## The formation energy and band gap of crystals that contain oxygen

Here I collect 19 crystals that contain oxygen together with their formation energy and band gap. All values come from my own r2SCAN calculations in VASP.

```
crystal	formation energy (eV/atom)	band gap (eV)
ZrHf2NbO8 (R3m)	-3.4922	0.00
Zn2CdHg3O6 (P3m1)	-0.8077	0.00
NbWO4 (Cmmm)	-2.3822	0.00
LaNbO3 (cubic perovskite)	-3.0270	0.00
Hf2NbO6 (P-3m1)	-3.4083	0.00
InHgO (P4/mmm)	-0.1427	0.00
WTeO6 (P4/mmm)	-1.5724	1.18
Zn2Ag4Si2S5O3 (P1)	-0.9897	1.33
LaCdPO (R-3m)	-2.0189	1.61
AgBO2 (I-42d)	-1.5820	1.68
SiSn3O8 (R-3)	-1.9674	2.04
RbNaO2 (Pmmn)	-1.1347	2.28
Cs2CaV4O12 (P4/mmm)	-2.7058	2.82
RbSn2As3O12 (R-3)	-1.6433	3.37
Sc2CdO4 (spinel)	-3.1395	3.38
Ba2ZnWO6 (Fm-3m)	-2.7338	3.40
Mg4HfSnO8 (C2/m)	-2.9435	3.82
SrCaNbGaO6 (I-4)	-2.9971	4.03
Al2SiGeO7 (Cm)	-2.8174	4.52
```

If there is a connection between band gap and formation energy in these crystals, the table does not show it clearly. If I average the formation energy over the 3 crystals that contain hafnium, I get −3.2813 eV/atom. For the rest the mean is −1.9788 eV/atom. For RbSn2As3O12 and Sc2CdO4 the band gap is nearly the same, 3.37 eV and 3.38 eV, whereas the formation energy is clearly different, −1.6433 eV/atom and −3.1395 eV/atom.